### The density and volume per atom of crystals of three elements

The following table presents calculated values of the density and volume per atom for 6 crystals of three elements. The calculations were performed in VASP with r2SCAN. It should be kept in mind that the mean atomic mass follows from the formula and is therefore not an outcome of the calculations.

| crystal | density (g/cm³) | mean atomic mass (u) | volume per atom (Å³) |
|---|---|---|---|
| B3AsN2 (P3m1) | 4.494 | 23 | 8.3 |
| CaMoO4 (I4_1/a) | 4.253 | 33 | 13.0 |
| Sr2MgN2 (I4/mmm) | 3.742 | 46 | 20.2 |
| Si5Ge3Sn2 (R3m) | 4.184 | 60 | 23.6 |
| K2HgO2 (I4/mmm) | 4.839 | 62 | 21.3 |
| Ga3In2As5 (R3m) | 5.394 | 81 | 25.0 |

The mean atomic mass and the volume per atom tend to increase together: crystals with a higher mean atomic mass mostly show a larger volume per atom. Compared with Si5Ge3Sn2, K2HgO2 has the higher mean atomic mass (62 u against 60 u) and nevertheless the smaller volume per atom (21.3 Å³ against 23.6 Å³), contrary to the tendency.